# Crystals that contain germanium: calculated minimum direct gap, density and mean nearest-neighbour distance

I ran PBE+SOC calculations in VASP for 6 crystals that contain germanium, and the table gives the minimum direct gap, density and mean nearest-neighbour distance that came out of them.

```
crystal,structure,minimum direct gap (eV),density (g/cm³),mean nearest-neighbour distance (Å)
SiGe,Amm2,0.405,3.781,2.40
SiGe,Pmm2,0.634,3.780,2.40
SiGe,Imm2,0.427,3.780,2.42
SiGe,wurtzite,0.293,3.783,2.43
SiGe,zinc blende,1.234,3.781,2.43
GeTe,rock salt,0.241,6.101,3.01
```

On the whole, the mean nearest-neighbour distance is larger where the density is higher, though not in every case. Compare SiGe (Amm2) with SiGe (Imm2). Although SiGe (Amm2) has the higher density, 3.781 g/cm³ against 3.780 g/cm³, its mean nearest-neighbour distance of 2.40 Å is smaller than that of SiGe (Imm2), 2.42 Å.